Computed mean nearest-neighbour distance and formation energy of crystals of space group P6_3/mmc

I calculated the mean nearest-neighbour distance and formation energy of 9 crystals of space group P6_3/mmc with PET-OMat-S, using UPET, and collected the results in the following table.

```
crystal,mean nearest-neighbour distance (Å),formation energy (eV/atom)
Rh3W,2.700,-0.2973
Sc2GaFe3,2.590,-0.3553
Nb2Co3Ru,2.510,-0.1615
Co3Mo,2.492,-0.0669
MnCoGe,2.425,-0.2072
Hf4AlN3,2.336,-1.4690
Ga2CS,2.299,0.3196
ReC2,2.123,1.2836
CrN,2.015,-0.5964
```

The largest mean nearest-neighbour distance in the table was found for Rh3W, at 2.700 Å, while the smallest mean nearest-neighbour distance was that of CrN, at 2.015 Å. Within this set of crystals, mean nearest-neighbour distance and formation energy showed no clear connection.